### Computed surface energy and mean nearest-neighbour distance in films with (100) faces

The following table gives the surface energy and mean nearest-neighbour distance of 8 films with (100) faces. Every value in it was calculated with PET-MAD-S 1.6+D3(BJ) in UPET.

| crystal | crystal structure | film | surface energy (J/m²) | mean nearest-neighbour distance (Å) |
|---|---|---|---|---|
| NbVO5(100) | Pmn2_1 | 7.4 Å | 0.6 | 1.727 |
| AlGa2Sb2As(100) | Imm2 | 6.4 Å | 0.8 | 2.542 |
| Sr2ZrTiO6(100) | I4/m | 11.2 Å | 1.4 | 2.046 |
| ZnCdTe2(100) | Pmn2_1 | 9.0 Å | 0.4 | 2.644 |
| TiO2(100) | Pbcn | 9.2 Å | 1.7 | 1.833 |
| ZrTiPt2Si2(100) | Pmn2_1 | 3.8 Å | 2.6 | 2.543 |
| YScN2(100) | P4/nmm | 5.0 Å | 3.1 | 2.153 |
| HfWO4(100) | P2_1 | 5.0 Å | 1.4 | 1.962 |

In this set, the mean nearest-neighbour distance and the surface energy appear to vary independently of each other.